# Table of formation energy and volume per atom for crystals that contain titanium

Here are formation energy and volume per atom for 9 crystals that contain titanium. The calculations used PBEsol and were carried out in VASP. Mean atomic masses were not calculated by the method. They are taken from the formula.

```json
[
  {"crystal": "Hf2TiNbO8", "structure": "P-4m2", "formation energy (eV/atom)": -3.19, "volume per atom (Å³)": 10.4, "mean atomic mass (u)": 52.15},
  {"crystal": "Ti2Al3AgRu4", "structure": "P4mm", "formation energy (eV/atom)": -0.61, "volume per atom (Å³)": 14.1, "mean atomic mass (u)": 68.88},
  {"crystal": "TiVB2", "structure": "Amm2", "formation energy (eV/atom)": -0.89, "volume per atom (Å³)": 9.6, "mean atomic mass (u)": 30.11},
  {"crystal": "HfTiGe2", "structure": "Pmma", "formation energy (eV/atom)": -0.52, "volume per atom (Å³)": 16.9, "mean atomic mass (u)": 92.90},
  {"crystal": "TiZn2PbO6", "structure": "R3", "formation energy (eV/atom)": -1.78, "volume per atom (Å³)": 11.2, "mean atomic mass (u)": 48.18},
  {"crystal": "TiTe2", "structure": "Fd-3m", "formation energy (eV/atom)": -0.66, "volume per atom (Å³)": 26.2, "mean atomic mass (u)": 101.02},
  {"crystal": "Mg2ZrHf2TiO10", "structure": "Cm", "formation energy (eV/atom)": -3.31, "volume per atom (Å³)": 12.7, "mean atomic mass (u)": 44.04},
  {"crystal": "TiIn3O6", "structure": "R3", "formation energy (eV/atom)": -1.96, "volume per atom (Å³)": 12.3, "mean atomic mass (u)": 48.83},
  {"crystal": "Hf3TiO8", "structure": "P2/m", "formation energy (eV/atom)": -3.49, "volume per atom (Å³)": 11.8, "mean atomic mass (u)": 59.28}
]
```

The volume per atom ranges from 9.6 Å³ for TiVB2 to 26.2 Å³ for TiTe2. A larger volume per atom tends to go with a higher mean atomic mass. Mg2ZrHf2TiO10 and Hf2TiNbO8 run against this tendency. The volume per atom of Mg2ZrHf2TiO10 is larger, at 12.7 Å³ against 10.4 Å³. Yet its mean atomic mass is lower, at 44.04 u against 52.15 u. For the 5 crystals that contain oxygen, the volume per atom averages 11.7 Å³. For all others it averages 16.7 Å³.